This brief covers 9 crystals that contain selenium. Their band gaps, as listed in the table, were calculated with PBE+D3(BJ) in CP2K 2026.2. The structures used here are those obtained from an earlier relaxation with LDA. The mean atomic mass column follows from the formulas and is not an outcome of the calculations.

```json
[
  {"crystal": "Hg4Te3Se", "structure": "P-43m", "band gap (eV)": 0.00, "mean atomic mass (u)": 158.02},
  {"crystal": "Hg2TeSe", "structure": "P3m1", "band gap (eV)": 0.00, "mean atomic mass (u)": 151.94},
  {"crystal": "Cs2Hg2Sb2SeS5", "structure": "Cm", "band gap (eV)": 1.15, "mean atomic mass (u)": 95.82},
  {"crystal": "Cs2Zn2Sb2SeS5", "structure": "Cm", "band gap (eV)": 0.86, "mean atomic mass (u)": 73.28},
  {"crystal": "Al2CdSe4", "structure": "spinel", "band gap (eV)": 1.61, "mean atomic mass (u)": 68.89},
  {"crystal": "Cs2CdSe2O6", "structure": "R-3m", "band gap (eV)": 4.09, "mean atomic mass (u)": 57.47},
  {"crystal": "Al4Cd2Se3S5", "structure": "Cm", "band gap (eV)": 1.87, "mean atomic mass (u)": 52.14},
  {"crystal": "Rb2CdSe2O6", "structure": "R-3m", "band gap (eV)": 4.19, "mean atomic mass (u)": 48.84},
  {"crystal": "K2CdSe2O6", "structure": "R-3m", "band gap (eV)": 4.17, "mean atomic mass (u)": 40.41}
]
```

Band gap and mean atomic mass broadly run against each other in this set, with a larger band gap usually matched by a lower mean atomic mass. The tendency does not hold for Cs2Hg2Sb2SeS5 and Cs2Zn2Sb2SeS5. Although Cs2Hg2Sb2SeS5 has a larger band gap (1.15 eV, against 0.86 eV for Cs2Zn2Sb2SeS5), its mean atomic mass of 95.82 u is higher than the 73.28 u of Cs2Zn2Sb2SeS5. The group series K2CdSe2O6 4.17 eV, Rb2CdSe2O6 4.19 eV, Cs2CdSe2O6 4.09 eV gives no uniform trend in band gap.

Band gaps calculated with PBE+D3(BJ) are usually smaller than measured values.